## Formation energy and band gap of crystals of space group Pnma that contain iodine

We ran PBE calculations in VASP for 6 crystals of space group Pnma that contain iodine. The table shows the resulting formation energy and band gap. The column for mean atomic mass comes from the formula alone.

```
crystal	formation energy (eV/atom)	mean atomic mass (u)	band gap (eV)
BaI2	-1.9437	130	3.524
SrI2	-1.8388	114	3.813
CsPbI3	-1.1676	144	2.523
CsSnI3	-1.0804	126	2.077
CsI3	-0.9887	128	1.896
BiSeI	-0.4850	138	1.574
```

In this table, the band gap tends to drop as the formation energy rises. The tendency does not hold for SrI2 compared with BaI2. SrI2 has the higher formation energy, −1.8388 eV/atom against −1.9437 eV/atom. Its band gap of 3.813 eV is still larger than the 3.524 eV of BaI2. The band gap ranges from 1.574 eV for BiSeI to 3.813 eV for SrI2.